The mean nearest-neighbour distance, density and formation energy of 8 crystals that contain germanium were calculated with LDA by means of SIESTA 5.4.2. The values are reported in the table below. Unlike the other quantities, the mean atomic mass follows from the formula and is not a calculated result.

| crystal | structure | mean nearest-neighbour distance (Å) | density (g/cm³) | formation energy (eV/atom) | mean atomic mass (u) |
|---|---|---|---|---|---|
| Sr2SiGeO6 | Fm-3m | 1.978 | 6.051 | -2.96 | 37.2 |
| Si4Ge3C | P-43m | 2.136 | 3.996 | 0.20 | 42.8 |
| Li2AgGe | Heusler | 2.625 | 5.796 | -0.30 | 48.6 |
| Si4Ge4PbC | R3m | 2.291 | 5.111 | 0.41 | 62.2 |
| SiGe9 | Imm2 | 2.433 | 5.029 | 0.00 | 68.2 |
| In4GeP2Te | I-42m | 2.600 | 5.332 | -0.13 | 90.2 |
| TaNbGe2 | R-3m | 2.585 | 10.042 | -0.05 | 104.8 |
| GeBi2Sb2Se7 | P-3m1 | 2.842 | 6.936 | -0.33 | 107.2 |

Of all entries, the formation energy of Si4Ge4PbC is the highest, with 0.41 eV/atom. The formation energy of Sr2SiGeO6 is the lowest, with -2.96 eV/atom. In general, a higher density is accompanied by a lower formation energy, although the relation is not strict. Comparison of TaNbGe2 with Sr2SiGeO6 shows a departure from this pattern. The density of TaNbGe2 is higher (10.042 g/cm³ compared with 6.051 g/cm³), whereas its formation energy is higher (-0.05 eV/atom compared with -2.96 eV/atom).